**Calculated values of density, formation energy, mean nearest-neighbour distance and maximum zone-centre phonon frequency without LO shift: crystals of space group Pmm2 that contain arsenic**

Listed here are 6 crystals of space group Pmm2 that contain arsenic together with their density, formation energy, mean nearest-neighbour distance and maximum zone-centre phonon frequency without LO shift, as calculated in UPET at the PET-MAD-S 1.6+D3(BJ) level.

| crystal | density (g/cm³) | formation energy (eV/atom) | mean nearest-neighbour distance (Å) | max. phonon at Γ, no LO shift (cm⁻¹) |
|---|---|---|---|---|
| B8AsPN6 | 2.6 | -0.44 | 1.5140 | 1605 |
| AlB7As8 | 3.8 | 0.31 | 1.9582 | 951 |
| Al6Sb2As3P | 3.8 | -0.46 | 2.4899 | 427 |
| Al4As3P | 3.4 | -0.62 | 2.4088 | 420 |
| In6Sb2As3P | 5.6 | -0.29 | 2.6602 | 297 |
| SrPbAsBr | 4.4 | -1.01 | 2.8542 | 183 |

The maximum zone-centre phonon frequency without LO shift ranges from 183 cm⁻¹ for SrPbAsBr to 1605 cm⁻¹ for B8AsPN6. Crystals with a higher maximum zone-centre phonon frequency without LO shift generally have a smaller mean nearest-neighbour distance, though not without exception. Compare Al6Sb2As3P and Al4As3P: the maximum zone-centre phonon frequency without LO shift is higher for Al6Sb2As3P (427 cm⁻¹ as opposed to 420 cm⁻¹), yet the mean nearest-neighbour distance of Al6Sb2As3P is larger, at 2.4899 Å against 2.4088 Å.